Calculated transverse speed of sound, Poisson's ratio and volume per atom of crystals of two elements

The table below collects the calculated transverse speed of sound, Poisson's ratio and volume per atom of 8 crystals of two elements, obtained with MACE-MPA-0 in MACE. Mean atomic masses are taken from the formula rather than from the calculations.

```
crystal	structure	transverse speed of sound (km/s)	Poisson's ratio	volume per atom (Å³)	mean atomic mass (u)
AgW2	Fmmm	1.6	0.38	16.4	158.5
Ta2Ag	CdI2 type	1.6	0.37	17.9	156.6
Ni3Bi4	C2/m	1.4	0.36	21.5	144.6
NaPb3	Cu3Au type	1.2	0.34	29.8	161.1
Ba2Sr7	P-3m1	1.2	0.33	56.0	98.7
HfN	zinc blende	2.5	0.32	14.3	96.2
Mg7Ti	Fm-3m	2.9	0.31	21.9	27.3
Co4Ni	C2/m	3.5	0.28	10.9	58.9
```

Where the transverse speed of sound is higher, the volume per atom is usually smaller. An exception appears with Mg7Ti and AgW2. Although Mg7Ti has the higher transverse speed of sound (2.9 km/s against 1.6 km/s), its volume per atom of 21.9 Å³ is larger than the 16.4 Å³ of AgW2.